## Crystals that contain zirconium compared by formation energy and density

Each of the 8 crystals that contain zirconium in the table has its formation energy and density listed, as calculated with PET-OMat-S in UPET.

| crystal | structure | formation energy (eV/atom) | density (g/cm³) |
|---|---|---|---|
| Zr3ZnN | Cmcm | -0.94 | 6.796 |
| ZrTi2Si2Ge | Cmmm | -0.51 | 5.329 |
| Zr4Hf8Al3Ga | Fmm2 | -0.14 | 9.601 |
| ZrTaV2Si4 | Pmm2 | -0.33 | 6.635 |
| Zr6SiSnB | P-6 | -0.54 | 6.571 |
| ZrHfC | Pmn2_1 | -0.65 | 9.279 |
| ZrTiGe2 | P-6m2 | -0.60 | 6.172 |
| ZrV2C | Cmcm | -0.33 | 6.580 |

Knowing the formation energy of a crystal in this table tells little about its density. For the density, the two ends of the table are ZrTi2Si2Ge at 5.329 g/cm³ and Zr4Hf8Al3Ga at 9.601 g/cm³. Calculations like these leave open whether every crystal can be made, and a few of them exist only on paper.